### The Young's modulus and density of crystals of three elements

The table brings together 11 crystals of three elements and their Young's modulus and density, every figure the result of a calculation with PET-OMat-S, run in UPET.

| crystal | structure | Young's modulus (GPa) | density (g/cm³) |
|---|---|---|---|
| TaNbP2 | Fmm2 | 305 | 8.68 |
| TiNbCo4 | P4_122 | 266 | 8.38 |
| Fe2NiPd5 | I4/mmm | 184 | 10.34 |
| AlCoNi | I4mm | 163 | 6.93 |
| ScFeRh | Imma | 143 | 7.27 |
| TiCoSn | P6_3/mmc | 109 | 7.95 |
| ScIn3B3 | R3m | 97 | 4.73 |
| Cd4SnSe5 | I4/mmm | 70 | 6.53 |
| Pb3SeS2 | P2/m | 64 | 7.54 |
| Al2CuAg | P4/mmm | 56 | 6.17 |
| Cd6TeSe5 | P3m1 | 40 | 5.36 |

A higher Young's modulus tends to go with a higher density in this table. The comparison of AlCoNi with TiCoSn goes against the trend. With 163 GPa to 109 GPa, AlCoNi has the higher Young's modulus, but with 6.93 g/cm³ to 7.95 g/cm³, its density is the lower of the two.